Listed below are 8 elemental crystals together with their density and mean nearest-neighbour distance, as obtained from calculations with r2SCAN+D4 in VASP 6.6.1.

```
crystal,density (g/cm³),mean nearest-neighbour distance (Å)
Sb (bcc),7.67,3.25
Sb (hcp),6.90,3.11
Ag (fcc),10.51,2.89
Te (P3_121),6.12,2.85
Se (C2/m),5.82,2.64
As (R-3m),5.71,2.52
Be (hcp),1.90,2.21
S (P3_121),2.11,2.06
```

As a rule, though not without exceptions, a higher density is accompanied by a larger mean nearest-neighbour distance. Against this tendency, Ag has a higher density than Sb (bcc) (10.51 g/cm³ and 7.67 g/cm³) but a smaller mean nearest-neighbour distance (2.89 Å and 3.25 Å).